# Computed work function, density of states near the Fermi level and surface energy for films with (10-10) faces

With LDA in VASP, the work function, density of states near the Fermi level and surface energy were calculated for 12 films with (10-10) faces. The table collects the results.

| crystal | crystal structure | film | work function (eV) | DOS within 0.2 eV of the Fermi level (states/eV per atom) | surface energy (J/m²) |
|---|---|---|---|---|---|
| Ba2TiNbS6(10-10) | P-3m1 | 5.8 Å | 3.92 | 0.115 | 0.40 |
| CoRe3(10-10) | P6_3/mmc | 13.8 Å | 5.04 | 0.926 | 3.71 |
| Nb2GaC(10-10) | P6_3/mmc | 5.4 Å | 4.58 | 0.530 | 2.86 |
| Ti(10-10) | P6/mmm | 5.1 Å | 4.18 | 1.717 | 2.43 |
| TiO(10-10) | P-62m | 15.6 Å | 3.91 | 0.433 | 2.37 |
| TiS(10-10) | NiAs type | 11.0 Å | 4.26 | 0.817 | 1.46 |
| Al5W(10-10) | P6_322 | 12.6 Å | 4.32 | 0.346 | 2.25 |
| TaN(10-10) | P-62m | 16.3 Å | 4.61 | 0.232 | 3.15 |
| YMgGa(10-10) | P-62m | 12.3 Å | 3.42 | 0.688 | 1.53 |
| NiPt(10-10) | R-3m | 3.8 Å | 5.62 | 1.909 | 2.44 |
| CoSn(10-10) | P6/mmm | 6.0 Å | 4.63 | 1.018 | 1.80 |
| BaMg2(10-10) | P6_3/mmc | 16.8 Å | 2.62 | 0.880 | 0.56 |

Of all entries, NiPt(10-10) has the largest work function (5.62 eV) and BaMg2(10-10) the smallest (2.62 eV). Sorting by work function brings out a trend: the surface energy is mostly higher where the work function is larger, even if not in every case. For TiS(10-10) and TiO(10-10) the tendency is reversed: work function 4.26 eV against 3.91 eV, surface energy 1.46 J/m² against 2.37 J/m², so TiS(10-10) has the larger work function but the lower surface energy.